Computed substitution energy, distance to the site's neighbours and change in volume per atom for point defects in crystals that contain titanium

Listed below are 12 point defects in crystals that contain titanium together with their substitution energy, distance to the site's neighbours and change in volume per atom. These quantities were computed at the r2SCAN level, and the unnamed code was used for all calculations.

| crystal | crystal structure | defect | substitution energy (eV) | mean distance to neighbours (Å) | change in volume (%) |
|---|---|---|---|---|---|
| BaTiO3 | P6_3/mmc | Ni-doped, cell of 30 atoms | 8.372 | 1.9356 | −1.8 |
| TiAl5Ru6 | Cmmm | Cd-doped, cell of 36 atoms | 3.068 | 2.6657 | 1.3 |
| Hf3TiC2N2 | P4mm | Cl-doped, cell of 32 atoms | 2.580 | 2.5195 | 3.1 |
| ZrTi3Si4 | Pm | Mg-doped, cell of 32 atoms | 2.371 | 2.6930 | 1.1 |
| HfTi3C2N2 | Pm | Zr-doped, cell of 32 atoms | 0.394 | 2.2191 | 2.0 |
| Ti3Au | Pm-3n | Ta-doped, cell of 32 atoms | 0.305 | 2.9642 | 0.3 |
| Ti3Ga | P6_3/mmc | Al-doped, cell of 24 atoms | 0.208 | 2.8331 | 0.4 |
| ZrTiSi4 | Amm2 | Hf-doped, cell of 30 atoms | 0.028 | 2.7359 | 1.4 |
| TiW7 | P2/m | V-doped, cell of 32 atoms | 0.003 | 2.7167 | −0.5 |
| ZrTiH2 | Pmmm | Hf-doped, cell of 32 atoms | −0.099 | 1.9877 | 1.3 |
| TiB | Pnma | P-doped, cell of 32 atoms | −0.633 | 1.9962 | 1.6 |
| Ti6C5N | C2/m | O-doped, cell of 36 atoms | −3.983 | 2.2064 | −0.2 |

The substitution energy does not vary in any systematic way with the change in volume per atom for these crystals. Among the crystals considered, Ni-doped BaTiO3 has the highest substitution energy, at 8.372 eV, while the lowest substitution energy, −3.983 eV, is obtained for O-doped Ti6C5N. The energies reported for the defects, which are all neutral, correspond to the exchange of atoms with the pure elements.